This table contains calculated values of density and product of resistivity and mean free path for 13 elemental crystals. The calculations used PBE and were carried out in SIESTA 5.4.2.

```
crystal	structure	density (g/cm³)	resistivity × mean free path (×10⁻¹⁶ Ω m²)
Rh	fcc	12.09	3.29
Pt	fcc	20.70	3.60
Ir	fcc	21.95	3.71
Ta	bcc	16.39	4.29
Cu	fcc	8.91	6.75
Y	bcc	4.50	8.44
Li	bcc	0.58	9.25
Y	hcp	4.52	10.32
Ti	hcp	4.55	11.82
Zr	hcp	6.46	13.73
Na	hcp	1.04	14.02
Na	C2/m	1.04	14.11
Ca	bcc	1.63	14.61
```

On the whole, density decreases as product of resistivity and mean free path increases. Entries with a larger product of resistivity and mean free path mostly show a lower density. The tendency does not hold for Zr compared with Y (bcc). Although the product of resistivity and mean free path of Zr is larger (13.73 ×10⁻¹⁶ Ω m² against 8.44 ×10⁻¹⁶ Ω m²), its density, 6.46 g/cm³, is higher than the 4.50 g/cm³ of Y (bcc). Ca and Li also run counter to the tendency. Of the two, Ca has the larger product of resistivity and mean free path (14.61 ×10⁻¹⁶ Ω m² versus 9.25 ×10⁻¹⁶ Ω m²), while its density is higher (1.63 g/cm³ versus 0.58 g/cm³). The highest density in the table belongs to Ir (21.95 g/cm³), the lowest to Li (0.58 g/cm³).